## The band gaps of crystals of two elements

The table below holds the band gaps of 17 crystals of two elements, obtained from HISS calculations performed in the unnamed code. These calculations start from structures relaxed with HSE06+D3. The mean atomic mass requires no calculation, as the formula determines it.

| crystal | band gap (eV) | mean atomic mass (u) |
|---|---|---|
| Bi2Te3 (R3m) | 0.8 | 160.15 |
| WSe2 (P6_3/mmc) | 1.6 | 113.93 |
| PtS2 (CdI2 type) | 1.7 | 86.40 |
| GaSe (R3m) | 2.3 | 74.35 |
| ZrS3 (P2_1/m) | 2.4 | 46.85 |
| SiS2 (CdI2 type) | 2.7 | 30.74 |
| HgO (Pnma) | 3.2 | 108.29 |
| Se2C (rutile) | 3.5 | 56.65 |
| Se2C (P4_2/mnm) | 3.5 | 56.65 |
| CS2 (rutile) | 4.4 | 25.38 |
| CS2 (Pbcn) | 4.4 | 25.38 |
| SnF4 (C2/c) | 6.7 | 38.94 |
| CO2 (P4_2/mnm) | 9.3 | 14.67 |
| CO2 (rutile) | 9.3 | 14.67 |
| CO2 (Cmce) | 9.3 | 14.67 |
| CO2 (Pbcn) | 9.3 | 14.67 |
| CO2 (Pa-3) | 9.6 | 14.67 |

The largest band gap belongs to CO2 (Pa-3) (9.6 eV), the smallest to Bi2Te3 (0.8 eV). A higher mean atomic mass mostly goes with a smaller band gap. Compared with SiS2, Se2C (rutile) has a higher mean atomic mass, 56.65 u against 30.74 u, and nevertheless a larger band gap, 3.5 eV against 2.7 eV. A further exception is HgO: its mean atomic mass is higher than that of GaSe (108.29 u against 74.35 u), yet its band gap is larger (3.2 eV against 2.3 eV). Crystals that contain oxygen, 6 in number, average 8.3 eV in band gap, while the rest average 3.1 eV.